We calculated the density of states near the Fermi level and maximum atomic spin moment of 9 point defects in crystals that contain selenium with LDA, using GPAW, and collect the values below. The crystal structures had been relaxed with PBE+D3(BJ) before these calculations.

| crystal | crystal structure | defect | DOS within 0.4 eV of the Fermi level (states/eV per atom) | max. spin moment of an atom (μB) |
|---|---|---|---|---|
| TaMoSe2S2 | P-6m2 | Fe-doped, cell of 24 atoms | 0.49 | 0.87 |
| VSbSe4 | P-6m2 | 6.25% Cl | 0.58 | 0.81 |
| VWSe2S2 | P3m1 | 25% As | 0.58 | 0.36 |
| VWSe4 | P-6m2 | Sc-doped, cell of 24 atoms | 0.59 | 0.71 |
| TiSnSe4 | P-3m1 | V-doped, +1% biaxial strain in the (0001) plane, cell of 24 atoms | 0.38 | 1.19 |
| NbWSe2S2 | P-6m2 | V-doped, cell of 24 atoms | 0.41 | 0.00 |
| PtSeS | P-3m1 | V-doped, cell of 24 atoms | 0.29 | 1.32 |
| TaVSe4 | P-6m2 | 6.25% Sb, −0.8% biaxial strain in the (0001) plane | 0.70 | 0.56 |
| VMoSe2S2 | P-6m2 | 25% Cl | 0.34 | 0.00 |

Among the 3 crystals that contain tungsten, the maximum atomic spin moment averages 0.36 μB. Outside this group the average is 0.79 μB. Knowing the density of states near the Fermi level of a crystal here says little about its maximum atomic spin moment.